# Net spin moment per atom, density of states near the Fermi level and degree of spin polarisation near the Fermi level of crystals of space group Pmm2, calculated values

We report the net spin moment per atom, density of states near the Fermi level and degree of spin polarisation near the Fermi level of 11 crystals of space group Pmm2. Each value was calculated with r2SCAN, as implemented in VASP. Structural relaxation had been carried out with PBEsol before the present calculations.

```
crystal      net moment per atom (μB)  DOS within 0.2 eV of the Fermi level (states/eV per atom)  degree of spin polarisation (%)
Fe2NiPt                         1.744                                                      0.838                               66
FeNi                            1.741                                                      0.657                               59
MnFeCoNi5                       1.418                                                      0.442                               35
MnFeNi5Pt                       1.335                                                      0.458                               37
FeCoNiCu                        1.319                                                      0.657                               53
Fe2Ni3PdPt2                     1.276                                                      0.584                               55
MnCoNi6                         1.201                                                      0.893                               69
Co3Ni3Sn2                       0.605                                                      0.758                               43
Al5CoNi2Ru                      0.338                                                      0.447                               15
Al5Ni2AgRu                      0.173                                                      0.528                               23
TiCr2MoN4                       0.117                                                      0.360                               17
```

Crystals with a higher density of states near the Fermi level tend to have a higher degree of spin polarisation near the Fermi level as well. The trend does not hold for Co3Ni3Sn2 and Fe2Ni3PdPt2. Although the density of states near the Fermi level of Co3Ni3Sn2 is higher (0.758 states/eV per atom compared with 0.584 states/eV per atom), its degree of spin polarisation near the Fermi level is lower, at 43 % against 55 %. The mean degree of spin polarisation near the Fermi level is 51 % among the 6 crystals that contain iron and 33 % among the rest.